# Sheets that contain cobalt compared by density of states near the Fermi level, maximum atomic spin moment and work function

For 6 sheets that contain cobalt, the density of states near the Fermi level, maximum atomic spin moment and work function given here were calculated with PBEsol, using Quantum ESPRESSO.

| crystal | DOS within 0.2 eV of the Fermi level (states/eV per atom) | max. spin moment of an atom (μB) | work function (eV) |
|---|---|---|---|
| CoPdBr4 | 1.410 | 2.346 | 5.38 |
| NbCoSe4 | 0.544 | 0.290 | 4.75 |
| CoRuCl6 | 0.808 | 0.591 | 6.00 |
| Sr2CoI2O2 | 0.772 | 2.028 | 4.77 |
| CoBr2 | 1.690 | 2.429 | 5.60 |
| CoPtBr4 | 1.207 | 2.227 | 4.93 |

Crystals with a higher density of states near the Fermi level tend, on the whole, to have a larger maximum atomic spin moment as well. One departure from this pattern concerns CoRuCl6 and Sr2CoI2O2. The density of states near the Fermi level of CoRuCl6 is higher (0.808 states/eV per atom against 0.772 states/eV per atom), while its maximum atomic spin moment is smaller (0.591 μB against 2.028 μB). Averaged over the 3 crystals that contain bromine, the density of states near the Fermi level is 1.436 states/eV per atom. For the others it is 0.708 states/eV per atom.